**Density, formation energy and lattice parameter a for a set of crystals of space group R-3c that contain sulfur**

For this exercise we computed the density, formation energy and lattice parameter a of 12 crystals of space group R-3c that contain sulfur with MACE-MPA-0, using MACE, and collected the results in the following table. The mean atomic mass is included for comparison. It follows from the formula rather than from any calculation.

```
crystal  mean atomic mass (u)  density (g/cm³)  formation energy (eV/atom)   a (Å)
ZrHgS3                     78             5.50                       -0.82  6.6297
Zr3S                       76             5.86                       -0.74  5.9872
LuScS3                     63             4.46                       -1.71  6.8348
In2S3                      65             4.78                       -0.52  6.6394
LiNbS3                     39             3.26                       -0.83  6.4058
ScBS3                      30             2.62                       -1.07  5.9305
Lu2S3                      89             6.25                       -2.07  6.7026
AlInS3                     48             4.01                       -0.67  6.4073
AlGaS3                     39             3.42                       -0.69  6.1759
Al2S3                      30             2.84                       -1.01  6.0739
ZnCS3                      35             3.26                        0.02  5.6591
SO3                        20             4.06                       -0.39  4.3965
```

The lattice parameter a ranges from 4.3965 Å for SO3 up to 6.8348 Å for LuScS3. Crystals with a higher mean atomic mass tend to have a larger lattice parameter a as well. Contrary to this tendency, ZrHgS3 has a higher mean atomic mass than LuScS3 (78 u against 63 u), while its lattice parameter a is smaller (6.6297 Å against 6.8348 Å).